### Films that contain aluminium: calculated ionisation energy and minimum direct gap

In the following table you will find 17 films that contain aluminium together with their ionisation energy and minimum direct gap. All of these numbers were calculated with HSE06@PBE in GPAW. The crystal structures used here had already been relaxed with PBE.

\begin{tabular}{lrrrr}
\hline
crystal & crystal structure & film & ionisation energy (eV) & minimum direct gap (eV) \\
\hline
Al2O3(100) & C2/m & 11.6 Å & 8.3 & 6.22 \\
CsAlBr4(001) & Pnma & 5.1 Å & 7.6 & 5.64 \\
HfAl2CdO6(11-20) & P-3m1 & 3.4 Å & 7.8 & 4.46 \\
AlN(0001) & P6\_3/mmc & 18.8 Å & 5.9 & 4.26 \\
LiAlS2(11-20) & R3m & 9.5 Å & 6.7 & 3.40 \\
NaLiAl2S4(11-20) & P3m1 & 9.6 Å & 6.5 & 3.40 \\
AlGa2N3(010) & Imm2 & 14.3 Å & 6.8 & 3.31 \\
GaAlN2(11-20) & – & 8 Å, Ga at the surface & 6.6 & 3.28 \\
Al5B5P2N8(11-20) & – & 7 Å, P at the surface & 6.1 & 3.00 \\
Al2Ga2InAs5(010) & Cm & 4.1 Å & 5.8 & 2.44 \\
AlGa4As5(010) & Cm & 4.1 Å & 5.7 & 2.40 \\
GaAlP2(100) & P-4m2 & 13.6 Å & 6.0 & 2.21 \\
Al3AsP2(100) & Imm2 & 11.8 Å & 6.0 & 2.13 \\
AlSb(110) & zinc blende & 15.4 Å & 5.1 & 1.87 \\
GaAlAs2(11-20) & R3m & 10.2 Å & 5.5 & 1.66 \\
AlGaIn2As4(010) & Cm & 10.5 Å & 5.4 & 1.41 \\
AlGaSbAs(010) & Cm & 6.3 Å & 5.4 & 1.22 \\
\hline
\end{tabular}

Of all the crystals here, Al2O3(100) has the largest minimum direct gap (6.22 eV), while AlGaSbAs(010) has the smallest (1.22 eV). On the whole, the ionisation energy is higher where the minimum direct gap is larger, though not in every case. The tendency does not hold for AlN(0001) and GaAlN2(11-20). The minimum direct gap of AlN(0001) is 4.26 eV and that of GaAlN2(11-20) is 3.28 eV, but the ionisation energy of AlN(0001), 5.9 eV, is lower than the 6.6 eV of GaAlN2(11-20).